# Band gap, volume per atom and formation energy of crystals that contain oxygen

The band gap, volume per atom and formation energy given here for 7 crystals that contain oxygen are calculated values, obtained with RPBE in SIESTA 5.4.2.

| crystal | band gap (eV) | volume per atom (Å³) | formation energy (eV/atom) |
|---|---|---|---|
| BaBiO3 (cubic perovskite) | 0.000 | 18.01 | -1.735 |
| Mg3ZnO4 (C2/c) | 2.976 | 10.17 | -2.302 |
| SiO2 (P6_222) | 5.608 | 14.17 | -2.472 |
| Ba2LaNbO6 (C2/m) | 3.029 | 16.97 | -2.992 |
| GeSn3O8 (P3) | 1.812 | 23.34 | -1.124 |
| MgO (Pm-3n) | 2.949 | 15.68 | -2.535 |
| RhIrO4 (Cmmm) | 0.000 | 10.97 | -0.720 |

In most cases, the band gap is smaller where the formation energy is higher. The tendency is not followed by Mg3ZnO4 and MgO. Although the formation energy of Mg3ZnO4 is higher (-2.302 eV/atom against -2.535 eV/atom), its band gap is larger than that of MgO (2.976 eV against 2.949 eV).